Calculated work function and density of states near the Fermi level for films with (110) faces that contain tin

The table below gives the work function and density of states near the Fermi level of 16 films with (110) faces that contain tin, calculated with PBEsol in GPAW.

| crystal | crystal structure | film | work function (eV) | DOS within 0.2 eV of the Fermi level (states/eV per atom) |
|---|---|---|---|---|
| ZrCo2Sn(110) | Heusler | 4.4 Å | 3.76 | 0.94 |
| AuSn(110) | – | 15 Å, Sn at the surface | 4.40 | 0.44 |
| CuSn4(110) | Ccce | 11.1 Å | 4.21 | 0.46 |
| Al5Cu7Sn2(110) | – | 14 Å, Sn at the surface | 4.00 | 0.31 |
| Al3Ga5Au5Sn2(110) | – | 11 Å, Sn at the surface | 4.38 | 0.36 |
| HfCo2Sn(110) | – | 9 Å, Sn at the surface | 4.58 | 0.73 |
| Ti6Zn2HgSn3(110) | – | 7 Å, Zn at the surface | 4.23 | 0.98 |
| SiSn3(110) | I-42d | 11.2 Å | 4.25 | 0.39 |
| SnAs(110) | – | 12 Å, Sn at the surface | 4.53 | 0.44 |
| GeSn2(110) | – | 12 Å, Ge at the surface | 4.69 | 0.68 |
| Lu3Sn2Se5(110) | – | 10 Å, Sn at the surface | 3.59 | 0.48 |
| Li2AuSn(110) | F-43m | 9.1 Å | 4.14 | 0.35 |
| FeRu2Sn(110) | Heusler | 6.5 Å | 4.66 | 1.07 |
| LiMgSn(110) | half-Heusler | 4.5 Å | 3.44 | 0.80 |
| Sn(110) | – | 12 Å, Sn at the surface | 4.43 | 0.57 |
| LiMgPdSn(110) | F-43m | 9.1 Å | 3.67 | 0.33 |

The density of states near the Fermi level and the work function do not appear to be related in any consistent way here. Of the crystals listed, GeSn2(110) has the largest work function, at 4.69 eV, and LiMgSn(110) the smallest work function, at 3.44 eV. The 3 crystals that contain lithium have a mean work function of 3.75 eV, against 4.29 eV for the rest.